Calculated change in volume per atom, distance to the site's neighbours and maximum gap near the Fermi level of point defects in crystals that contain nitrogen

For 9 point defects in crystals that contain nitrogen, the change in volume per atom, distance to the site's neighbours and maximum gap near the Fermi level were calculated with LDA. The calculations were run in CP2K, and the results are collected in the table.

| crystal | crystal structure | defect | change in volume (%) | mean distance to neighbours (Å) | max. gap near the Fermi level (eV) |
|---|---|---|---|---|---|
| Ge3Sn3N8 | Pm | 12.5% C | 2.20 | 2.01 | 0.395 |
| InAlN2 | P3m1 | C-doped, cell of 36 atoms | 0.49 | 2.02 | 1.172 |
| Sc3AlN4 | R-3m | 16.7% Cd | 2.62 | 2.36 | 0.390 |
| Sc2Al2InN5 | R3m | 6.67% O | -0.13 | 2.20 | 1.265 |
| Al2PN | P3m1 | Ga-doped, cell of 36 atoms | 0.39 | 2.12 | 0.235 |
| Al2B3N5 | Cm | 6.67% C | 0.58 | 1.54 | 2.046 |
| AlIn2N3 | P-3m1 | 6.25% Sn | 0.62 | 2.24 | 0.390 |
| AlN | wurtzite | 25% O | 3.33 | 1.97 | 2.598 |
| As2PN5 | Cm | 12.5% Ge | -0.15 | 1.80 | 1.981 |

For Sc3AlN4 with 16.7% Cd, a distance to the site's neighbours of 2.36 Å is calculated, which is the largest in the table. The smallest distance to the site's neighbours is that of Al2B3N5 with 6.67% C, 1.54 Å. Distance to the site's neighbours and maximum gap near the Fermi level tend to run in opposite directions: where the distance to the site's neighbours is larger, the maximum gap near the Fermi level is mostly smaller. This does not hold for every pair. Sc2Al2InN5 with 6.67% O has a larger distance to the site's neighbours than Ge3Sn3N8 with 12.5% C (2.20 Å against 2.01 Å), but a larger maximum gap near the Fermi level (1.265 eV against 0.395 eV).